For 7 films that contain phosphorus, the surface energy, minimum direct gap and mean nearest-neighbour distance were calculated with PBE+D3(BJ) using CP2K. The results are collected in the following table.

```json
[
  {"crystal": "Al2GaB3P3N3(10-10)", "crystal structure": "P31m", "film": "14.3 Å", "surface energy (J/m²)": 1.703, "minimum direct gap (eV)": 1.418, "mean nearest-neighbour distance (Å)": 1.74},
  {"crystal": "CaCd2P2(11-20)", "crystal structure": "P-3m1", "film": "6.5 Å", "surface energy (J/m²)": 1.065, "minimum direct gap (eV)": 0.398, "mean nearest-neighbour distance (Å)": 2.67},
  {"crystal": "Al2AsP(11-20)", "crystal structure": "R3m", "film": "9.9 Å", "surface energy (J/m²)": 1.065, "minimum direct gap (eV)": 1.288, "mean nearest-neighbour distance (Å)": 2.37},
  {"crystal": "Al2GaAs2P(010)", "crystal structure": "Imm2", "film": "12.0 Å", "surface energy (J/m²)": 1.008, "minimum direct gap (eV)": 1.715, "mean nearest-neighbour distance (Å)": 2.39},
  {"crystal": "InP(110)", "crystal structure": "zinc blende", "film": "12.6 Å", "surface energy (J/m²)": 0.812, "minimum direct gap (eV)": 1.055, "mean nearest-neighbour distance (Å)": 2.55},
  {"crystal": "In5SbAs2P2(100)", "crystal structure": "Imm2", "film": "8.7 Å", "surface energy (J/m²)": 0.645, "minimum direct gap (eV)": 0.969, "mean nearest-neighbour distance (Å)": 2.61},
  {"crystal": "AlGa2In3As3P3(10-10)", "crystal structure": "P31m", "film": "18.5 Å", "surface energy (J/m²)": 0.558, "minimum direct gap (eV)": 0.727, "mean nearest-neighbour distance (Å)": 2.46}
]
```

The mean nearest-neighbour distance and the minimum direct gap show a broad tendency to run in opposite directions. Crystals with a larger mean nearest-neighbour distance mostly have a smaller minimum direct gap. The trend does not hold for all pairs. The mean nearest-neighbour distance of Al2GaAs2P(010) is larger than that of Al2GaB3P3N3(10-10) (2.39 Å against 1.74 Å), but its minimum direct gap is larger (1.715 eV against 1.418 eV). Of all crystals listed, Al2GaAs2P(010) shows the largest minimum direct gap (1.715 eV). At the other end of the range stands CaCd2P2(11-20), with 0.398 eV.